This screening covered 7 crystals that contain aluminium. Their band gap and mean nearest-neighbour distance were computed with LDA in CP2K and are collected in the table. The mean atomic mass depends only on the formula, so it is not a result of the calculations.

```
crystal,structure,band gap (eV),mean nearest-neighbour distance (Å),mean atomic mass (u)
AlSbPN,R3m,0.00,2.116,48.4
AlCuTe2,P3m1,0.00,2.538,86.4
AlCu3Ag4,Pmm2,0.00,2.598,81.1
AlGa3Sb4,Amm2,0.28,2.625,90.4
YAl2InN4,P-42m,1.47,1.981,39.2
Sc2Al3BN6,P3m1,2.20,1.822,22.1
Ga3AlN4,P-4m2,2.36,1.916,36.5
```

On the whole, the higher the mean atomic mass, the smaller the band gap. The trend has exceptions. AlGa3Sb4 has a higher mean atomic mass than AlSbPN (90.4 u against 48.4 u), yet its band gap, 0.28 eV, is larger than that of AlSbPN, 0.00 eV. Mean band gap: 1.51 eV for the 4 crystals that contain nitrogen, 0.09 eV for all others. Measured band gaps are usually larger than those calculated with LDA.